Table of band gaps for crystals that contain fluorine

For 19 crystals that contain fluorine, the band gaps were calculated with r2SCAN using VASP, and the results are given in the following table. The crystal structures had been relaxed with PBEsol before these calculations were made. The mean atomic mass given in the table was not a result of the calculations but followed from the chemical formula.

| crystal | band gap (eV) | mean atomic mass (u) |
|---|---|---|
| K3FeF6 (Fm-3m) | 2.7 | 28.7 |
| Zn2PF (R-3m) | 0.0 | 45.2 |
| La2CF (R-3m) | 0.0 | 77.2 |
| Mg2MoP2F (P-6m2) | 0.0 | 37.6 |
| CoPtF6 (R-3) | 1.2 | 46.0 |
| NaLi4F5 (I4/mmm) | 9.0 | 14.6 |
| Sb4N3F3 (C2/m) | 0.5 | 58.6 |
| BiOF (R-3m) | 3.4 | 81.3 |
| LuF3 (P-3m1) | 8.4 | 58.0 |
| AgSnF6 (P-1) | 0.0 | 42.6 |
| CuSnF6 (R-3) | 0.0 | 37.0 |
| TlCuF4 (R-3m) | 0.0 | 57.3 |
| PbF2 (fluorite) | 4.9 | 81.7 |
| SnF2 (fluorite) | 3.6 | 52.2 |
| Rb4Cl3F (Pm-3m) | 5.3 | 58.4 |
| NbAsF (Cmmm) | 0.0 | 62.3 |
| ZnCd2Br4F2 (I4/mmm) | 2.6 | 72.0 |
| Sn2INF4 (Pmmm) | 0.0 | 56.8 |
| TiF2 (fluorite) | 1.3 | 28.6 |

Within this table, the band gap showed no consistent dependence on the mean atomic mass. Although their mean atomic mass was almost identical, 58.6 u for Sb4N3F3 and 58.4 u for Rb4Cl3F, the two differed clearly in band gap, with 0.5 eV against 5.3 eV.